Calculations with LAK in VASP 6.6.1 give the elastic constant C33, band gap, mean nearest-neighbour distance and elastic constant C44 of 8 crystals of two elements, collected in the table.

```
crystal	structure	C33 (GPa)	band gap (eV)	mean nearest-neighbour distance (Å)	C44 (GPa)
Si3Ge	P-4m2	161.9	0.947	2.39	83.16
Si3Sn	P-4m2	137.9	0.745	2.46	66.91
GaP	wurtzite	240.8	2.113	2.39	56.43
AlP	wurtzite	192.4	2.675	2.38	45.72
AlAs	wurtzite	162.4	2.386	2.48	38.40
AlSb	wurtzite	116.5	1.445	2.71	27.18
InP	wurtzite	143.0	1.383	2.59	24.43
Mg3As2	P-3m1	105.7	1.578	2.67	21.55
```

A larger mean nearest-neighbour distance mostly goes with a lower elastic constant C44. Si3Sn departs from this trend: its mean nearest-neighbour distance of 2.46 Å exceeds the 2.38 Å of AlP, yet its elastic constant C44 of 66.91 GPa is higher than the 45.72 GPa of AlP.

At the extremes of elastic constant C44 lie Si3Ge, with 83.16 GPa, and Mg3As2, with 21.55 GPa. Going down the group for the varied element, the elastic constant C44 decreases at every step (AlP 45.72 GPa, AlAs 38.40 GPa, AlSb 27.18 GPa). With similar mean nearest-neighbour distances of 2.39 Å and 2.38 Å, Si3Ge and AlP still differ markedly in elastic constant C44: 83.16 GPa against 45.72 GPa.